The mean nearest-neighbour distance, band gap and effective electron mass of 10 crystals that contain barium were computed at the LAK level with VASP. The table below collects the results.

```
crystal,mean nearest-neighbour distance (Å),band gap (eV),electron mass (mₑ)
BaF2 (fluorite),2.69,6.94,0.50
CsBaBr3 (Pnma),3.31,4.90,0.39
Ba2TaAlO6 (Fm-3m),2.17,4.21,1.00
BaHf2PbO6 (Pmm2),2.19,4.12,0.89
BaCaZr2O6 (P4/mmm),2.25,3.90,0.55
BaZr2PbO6 (P4/mmm),2.28,3.78,0.89
BaHf2SnO6 (P4/mmm),2.26,3.39,0.68
BaO2 (I4/mmm),1.90,2.82,0.58
BaZnAsF (P4/nmm),2.63,0.80,0.23
BaSrPb2O6 (Imm2),2.28,0.53,0.48
```

As a tendency, the effective electron mass was smaller for crystals with a larger mean nearest-neighbour distance. BaZr2PbO6 and BaCaZr2O6 did not follow this tendency. BaZr2PbO6 had the larger mean nearest-neighbour distance of the two (2.28 Å against 2.25 Å), but its effective electron mass of 0.89 mₑ was larger than the 0.55 mₑ of BaCaZr2O6.